The data cover 17 crystals that contain nitrogen. Their Poisson's ratio and shear modulus were computed in SevenNet at the SevenNet-l3i5+D3(BJ) level. Unlike the other columns, the mean atomic mass is fixed by the formula.

| crystal | structure | Poisson's ratio | mean atomic mass (u) | shear modulus (GPa) |
|---|---|---|---|---|
| Si5PbN8 | R-3m | 0.215 | 32.83 | 164 |
| YSc4N5 | C2/m | 0.215 | 33.88 | 136 |
| ZrSi5N8 | R-3m | 0.237 | 24.55 | 172 |
| Sc3AlInN5 | Cm | 0.262 | 34.67 | 118 |
| ScInN2 | Imma | 0.282 | 46.95 | 95 |
| Ge3Sn3N8 | Imm2 | 0.287 | 49.01 | 94 |
| InBN2 | P-4m2 | 0.293 | 38.41 | 99 |
| LiZnN | P2_1/c | 0.297 | 28.78 | 37 |
| Ga3InN4 | P-43m | 0.299 | 47.50 | 76 |
| AgCNO | P2_1/m | 0.300 | 37.47 | 9 |
| ZnSiN2 | R3m | 0.310 | 30.37 | 86 |
| Si3Sn3N8 | Imm2 | 0.315 | 39.46 | 100 |
| AlIn2N3 | P3m1 | 0.321 | 49.77 | 59 |
| Be2InN2Cl | P-6m2 | 0.326 | 32.72 | 75 |
| GaIn3N4 | P-43m | 0.326 | 58.78 | 56 |
| CsN3 | P4/mmm | 0.346 | 43.73 | 6 |
| YAlN2 | P3m1 | 0.366 | 35.98 | 41 |

- The shear modulus ranges from 6 GPa for CsN3 to 172 GPa for ZrSi5N8.
- The shear modulus and the Poisson's ratio tend to move in opposite directions. Where the shear modulus is higher, the Poisson's ratio is mostly lower.
- Against the trend, the Poisson's ratio of Be2InN2Cl is higher than that of AgCNO, at 0.326 against 0.300. This holds although the shear modulus of Be2InN2Cl is higher, at 75 GPa against 9 GPa.
- For the 4 crystals that contain silicon, the shear modulus averages 130 GPa. For all others it averages 69 GPa.